# Calculated bulk modulus, minimum direct gap and elastic constant C33 of crystals of two elements

17 crystals of two elements are listed below with their bulk modulus, minimum direct gap and elastic constant C33. All values were calculated with PBE+D3(BJ) in GPAW.

```
crystal  structure  bulk modulus (GPa)  minimum direct gap (eV)  C33 (GPa)
BiI3         P-31m                  11                      2.2      16.58
SbI3         P-31m                  12                      1.7      17.83
ZnCl2     P4_2/nmc                  19                      3.8      18.20
SnS2        P6_3mc                  36                      1.4      31.66
GaSe         P-6m2                  32                      0.8      36.22
GaSe      P6_3/mmc                  32                      0.8      38.56
In2S3         R-3m                  41                      1.0      40.84
Sb2S3        P-3m1                  37                      0.3      42.29
MoS2           R3m                  63                      1.8      57.66
HgSe        P3_221                  32                      0.6      59.55
CdTe      wurtzite                  40                      0.8      69.25
CdSe        P3_221                  26                      0.7      73.01
CdSe      wurtzite                  51                      0.6      80.59
CuI       wurtzite                  46                      1.3      81.22
CuCl      wurtzite                  57                      0.6      86.01
CdS       wurtzite                  60                      1.2      92.52
ZnSe      wurtzite                  64                      1.4     122.93
```

A higher bulk modulus mostly goes with a higher elastic constant C33 in this table. In2S3 has a higher bulk modulus than CdSe (P3_221) (41 GPa against 26 GPa). Its elastic constant C33 is nevertheless lower: 40.84 GPa against 73.01 GPa.

Likewise, MoS2 has a higher bulk modulus than CuI (63 GPa, 46 GPa), and still its elastic constant C33 of 57.66 GPa is lower than the 81.22 GPa found for CuI. Down the group, in the series CdS 60 GPa, CdSe (wurtzite) 51 GPa, CdTe 40 GPa, the bulk modulus decreases step by step.